## Table of shear modulus and volume per atom: crystals of space group Pmn2_1

The table below lists the shear modulus and volume per atom of 7 crystals of space group Pmn2_1, calculated at the PBEsol level with GPAW.

```
crystal,shear modulus (GPa),volume per atom (Å³)
Rb4PCl,3.59,39.6
In2TeS,18.10,26.9
GaAlAs2,39.35,23.0
Al2AsP,42.38,21.7
MgZnO2,42.78,11.9
FeTeSe,89.24,18.1
FeTeS,96.72,16.6
```

At the top of the range for volume per atom is Rb4PCl, with 39.6 Å³. At the bottom is MgZnO2, with 11.9 Å³. Broadly, volume per atom and shear modulus move in opposite directions: where the volume per atom is larger, the shear modulus is usually lower. Compare FeTeSe with MgZnO2: volume per atom 18.1 Å³ against 11.9 Å³, shear modulus 89.24 GPa against 42.78 GPa. Here the larger volume per atom comes with a higher shear modulus, contrary to the tendency.